### Data brief on copper vacancies in crystals that contain copper: outward shift of the neighbours and maximum shift of a host atom

The table holds calculated outward shift of the neighbours and maximum shift of a host atom for 8 copper vacancies in crystals that contain copper. All runs used MEAM in LAMMPS 22 Jul 2025.

| crystal | crystal structure | defect | mean outward shift of neighbours (Å) | max. shift of a host atom (Å) |
|---|---|---|---|---|
| Cu3Pd | P4/mmm | Cu vacancy (site 1 of 2), −2% biaxial strain in the (001) plane, cell of 31 atoms | −0.030 | 0.077 |
| Cu5Pt | Cmmm | Cu vacancy (site 2 of 3), cell of 35 atoms | −0.013 | 0.037 |
| NiCu3 | Cmmm | Cu vacancy (next to 10 Cu and 2 Ni), cell of 31 atoms | −0.015 | 0.021 |
| Ni2Cu7 | P-31m | Cu vacancy (next to 10 Cu and 2 Ni), cell of 26 atoms | −0.001 | 0.019 |
| CuPt3 | Cu3Au type | Cu vacancy, cell of 31 atoms | −0.018 | 0.018 |
| Cu7Pd | Pmmm | Cu vacancy (site 1 of 4), cell of 31 atoms | −0.004 | 0.008 |
| CuPd3 | I4/mmm | Cu vacancy, cell of 31 atoms | 0.000 | 0.006 |
| Cu | fcc | Cu vacancy, cell of 26 atoms | 0.002 | 0.002 |

On the whole, a larger maximum shift of a host atom mostly comes with a smaller outward shift of the neighbours here. I note an exception in the Cu vacancy in Cu5Pt and the Cu vacancy in CuPt3. The maximum shift of a host atom is 0.037 Å for the Cu vacancy in Cu5Pt and 0.018 Å for the Cu vacancy in CuPt3, and the outward shift of the neighbours is −0.013 Å and −0.018 Å, so the outward shift of the neighbours of the Cu vacancy in Cu5Pt is larger. For maximum shift of a host atom, the range runs from 0.002 Å for the Cu vacancy in Cu up to 0.077 Å for the Cu vacancy in Cu3Pd.